Calculated values, r2SCAN in VASP: product of resistivity and mean free path and formation energy for 15 crystals that contain gallium, one row per crystal.

```
crystal	resistivity × mean free path (×10⁻¹⁶ Ω m²)	formation energy (eV/atom)
LaGa2 (P6/mmm)	18.580	-0.8298
NbGaRhRu (P4mm)	11.053	-0.5013
Sc2GaC2 (I4/mmm)	14.802	-0.5327
Ba3GaO (Pm-3m)	16.223	-1.3113
Sc2ZnGa (P4/mmm)	14.289	-0.5631
GaNi (CsCl type)	7.137	-0.3773
SrGa2 (P6/mmm)	21.059	-0.6067
GaRu (CsCl type)	5.850	-0.3242
GaCo (CsCl type)	15.492	-0.1994
YGa2 (P6/mmm)	15.560	-0.7871
Sc2GaAg (P4/mmm)	12.441	-0.4956
TiGa2 (I4/mmm)	9.951	-0.2195
GaInSb2 (C222)	11.148	0.0194
GaAlSb2 (C222)	11.593	0.0828
Ca3GaO (Pm-3m)	15.393	-1.5222
```

I get the smallest product of resistivity and mean free path for GaRu (5.850 ×10⁻¹⁶ Ω m²) and the largest product of resistivity and mean free path for SrGa2 (21.059 ×10⁻¹⁶ Ω m²). On the whole the product of resistivity and mean free path falls as the formation energy rises, with some exceptions. One exception is GaCo: its formation energy is higher than that of NbGaRhRu (-0.1994 eV/atom against -0.5013 eV/atom), yet its product of resistivity and mean free path is larger (15.492 ×10⁻¹⁶ Ω m² against 11.053 ×10⁻¹⁶ Ω m²).